**The maximum atomic spin moment, formation energy and volume per atom of crystals that contain platinum, as calculated**

The table lists maximum atomic spin moment, formation energy and volume per atom for 10 crystals that contain platinum. I calculated every value with PBE, running VASP 6.6.1.

```
crystal             max. spin moment of an atom (μB)  formation energy (eV/atom)  volume per atom (Å³)
Pt2MoSnS8 (C2/m)                                 1.5                       -0.33                 22.21
MnCoNi3Pt3 (Pmm2)                                3.6                       -0.16                 13.20
Co2Ni9Pt (P-3m1)                                 1.8                       -0.01                 11.36
Mn2Pt3C (P4_332)                                 3.6                        0.09                 13.36
Ni3Pt (P-6m2)                                    0.7                        0.05                 12.46
Fe2CoNi2Pt5 (P4mm)                               3.0                       -0.16                 13.65
MnFeCo9Pt (P3m1)                                 3.0                        0.03                 11.61
Co3Pt3Mo2 (P-4m2)                                0.8                       -0.06                 13.71
V6Ga16Pt7 (Fm-3m)                                1.0                       -0.31                 16.31
Fe5Co3Pt2 (P4/mmm)                               3.0                       -0.11                 12.51
```

Looking at volume per atom, Pt2MoSnS8 comes out highest at 22.21 Å³ and Co2Ni9Pt lowest at 11.36 Å³. Broadly speaking, a crystal with a larger volume per atom has a lower formation energy, but the pattern is not strict. Mn2Pt3C and Co2Ni9Pt go the other way. The volume per atom is 13.36 Å³ for Mn2Pt3C and 11.36 Å³ for Co2Ni9Pt, so larger for Mn2Pt3C, but the formation energy of Mn2Pt3C is higher, 0.09 eV/atom against -0.01 eV/atom. Another case is Co3Pt3Mo2, which has a larger volume per atom than MnCoNi3Pt3 (13.71 Å³ vs. 13.20 Å³) and still ends up with a higher formation energy: -0.06 eV/atom, compared with -0.16 eV/atom for MnCoNi3Pt3. The 6 crystals that contain cobalt have a mean volume per atom of 12.67 Å³, and the others one of 16.09 Å³. Although MnCoNi3Pt3 and Mn2Pt3C are nearly matched in volume per atom (13.20 Å³ and 13.36 Å³), their formation energy is quite different, -0.16 eV/atom for MnCoNi3Pt3 and 0.09 eV/atom for Mn2Pt3C.